Point defects in crystals that contain indium: maximum shift of a host atom and defect formation energy

These are my SevenNet-l3i5+D3(BJ) results from SevenNet 0.13.0 for 16 point defects in crystals that contain indium, listing the maximum shift of a host atom and defect formation energy of each.

\begin{tabular}{lrrrr}
\hline
crystal & crystal structure & defect & max. shift of a host atom (Å) & defect formation energy (eV) \\
\hline
AlGaIn2N4 & P3m1 & Ga vacancy, cell of 31 atoms & 0.21 & 7.65 \\
GaInCu2O4 & Pmma & In vacancy, cell of 31 atoms & 0.09 & 5.63 \\
YScInN3 & Pmmm & Y interstitial, cell of 25 atoms & 1.60 & 5.45 \\
AlGaInN3 & P3m1 & N vacancy (next to 3 Al and 1 Ga), cell of 35 atoms & 0.38 & 5.21 \\
Al6GaInN8 & Pm & N vacancy (site 4 of 8), cell of 31 atoms & 0.59 & 4.36 \\
Y3Sc4InN8 & Pmmm & N vacancy (next to 4 Sc and 2 Y), cell of 31 atoms & 0.14 & 3.69 \\
In3AsP2 & I-4m2 & In vacancy (next to 4 P), cell of 29 atoms & 0.22 & 2.92 \\
AlInAsP & Pmm2 & In vacancy, cell of 31 atoms & 0.45 & 2.46 \\
InP & zinc blende & P interstitial, cell of 33 atoms & 0.60 & 2.38 \\
AlIn3P4 & P-43m & P interstitial, cell of 33 atoms & 1.00 & 1.90 \\
ZnIn2S4 & R3m & S vacancy (next to 3 In), cell of 27 atoms & 0.45 & 1.39 \\
In4TeSe2S & P3m1 & Se-on-In antisite (site 3 of 4), cell of 32 atoms & 1.62 & 0.89 \\
GaIn3Se4 & P3m1 & Cu interstitial, cell of 33 atoms & 0.28 & 0.83 \\
ScInN2 & P4/mmm & O interstitial, cell of 33 atoms & 0.54 & 0.67 \\
GaInSe2 & P-6m2 & F interstitial, cell of 33 atoms & 0.08 & -2.68 \\
Sc2Al2InN5 & R3m & Al-on-In antisite, cell of 40 atoms & 0.15 & -2.76 \\
\hline
\end{tabular}

Of all the entries, the Ga vacancy in AlGaIn2N4 comes out with the highest defect formation energy (7.65 eV), while the lowest defect formation energy belongs to the Al-on-In antisite in Sc2Al2InN5 (−2.76 eV). The defect formation energy tells you little about the maximum shift of a host atom in this table. I don't see a consistent pattern. The 3 crystals that contain selenium have a mean defect formation energy of −0.32 eV, the others one of 3.15 eV. All defects here are neutral, with energies given for atoms exchanged with the pure elements.